Using VASP 6.6.1 with r2SCAN, the band gaps of 6 crystals of space group I-43m were calculated, and they are listed in the following table. Before these calculations, the structures were relaxed with a different method, PBE. The column for mean atomic mass follows from the formula of each crystal and does not depend on the calculations. These calculations do not show whether all of these crystals can be made, and some of them exist only on paper.

```
crystal     band gap (eV)  mean atomic mass (u)
Mg4Al6SO12            4.6                 21.01
Ca4Al6SO12            4.2                 23.75
Al6Cd4SO12            3.2                 36.33
TaTl3Se4              2.6                138.75
NbTl3Se4              2.4                127.74
In                    0.0                114.82
```

The mean atomic mass and the band gap tend to move in opposite directions: a higher mean atomic mass usually goes with a smaller band gap. Compared with In, TaTl3Se4 has a higher mean atomic mass (138.75 u against 114.82 u) but a larger band gap (2.6 eV against 0.0 eV), which runs against the trend.

The largest band gap belongs to Mg4Al6SO12, at 4.6 eV, while In has the smallest, at 0.0 eV. For the 3 crystals that contain sulfur, the mean band gap comes to 4.0 eV. The remaining crystals have a mean of 1.7 eV.